Calculated net spin moment per atom, density and volume per atom of crystals of two elements

For 8 crystals of two elements, unnamed-code calculations at the r2SCAN level give the net spin moment per atom, density and volume per atom shown below. Mean atomic masses are fixed by the formulas and need no calculation.

```
crystal  structure  net moment per atom (μB)  mean atomic mass (u)  density (g/cm³)  volume per atom (Å³)
Fe3Ni2        C2/m                     1.956                  57.0             8.35                 11.33
FeNi        P4/mmm                     1.762                  57.3             8.52                 11.16
Co5Rh         Pmm2                     1.644                  66.3             9.69                 11.35
FeNi2       I4/mmm                     1.407                  57.7             8.76                 10.95
CoAu        P4/mmm                     0.994                 128.0            14.54                 14.61
GdB6         Pm-3m                     0.988                  31.7             5.35                  9.85
TiAg3     P6_3/mmc                     0.406                  92.9             8.92                 17.28
MnIr        P4/mmm                     0.000                 123.6            15.02                 13.66
```

The largest volume per atom belongs to TiAg3 (17.28 Å³), the smallest to GdB6 (9.85 Å³). As volume per atom rises, mean atomic mass mostly rises too. Compare Fe3Ni2 with FeNi2. With 11.33 Å³, Fe3Ni2 has the larger volume per atom (against 10.95 Å³), yet its mean atomic mass of 57.0 u is lower than the 57.7 u of FeNi2. Averaged over the 3 crystals that contain nickel, the volume per atom is 11.15 Å³. Over the remaining crystals it is 13.35 Å³.